## Properties of crystals of two elements: mean nearest-neighbour distance and density

For 20 crystals of two elements, the mean nearest-neighbour distance and density were calculated with MACE-MPA-0, using MACE, and are collected in the table.

| crystal | structure | mean nearest-neighbour distance (Å) | density (g/cm³) |
|---|---|---|---|
| TiAl2 | Cmcm | 2.716 | 3.54 |
| ZrAl3 | I4/mmm | 2.827 | 4.16 |
| TiN | Pm-3m | 2.063 | 4.39 |
| Ti2C | I4_1/amd | 2.075 | 4.48 |
| LiCu | P4/mmm | 2.608 | 4.49 |
| Li3Bi | Fm-3m | 2.911 | 5.02 |
| EuSi2 | P4_132 | 2.628 | 5.25 |
| La2C3 | I-43d | 1.881 | 6.04 |
| HgS2 | Pa-3 | 2.292 | 6.39 |
| Sb2O3 | P-3m1 | 2.287 | 6.67 |
| Zr2N | Pnnm | 2.279 | 6.73 |
| Nb3Zn | Pmm2 | 2.673 | 8.21 |
| BiO2 | P4_2/mnm | 2.249 | 8.39 |
| PtGe | zinc blende | 2.420 | 10.19 |
| TiTa | P4/mmm | 2.786 | 10.69 |
| LuN | P4/nmm | 2.250 | 11.48 |
| WMo5 | P2/m | 2.730 | 11.68 |
| IrRu3 | P3m1 | 2.659 | 14.71 |
| AgW4 | Fmmm | 2.735 | 17.21 |
| LiPt7 | Fm-3m | 2.775 | 18.86 |

Within this set, the density and the mean nearest-neighbour distance vary without a clear connection. The largest mean nearest-neighbour distance in the table is found for Li3Bi (2.911 Å), the smallest for La2C3 (1.881 Å).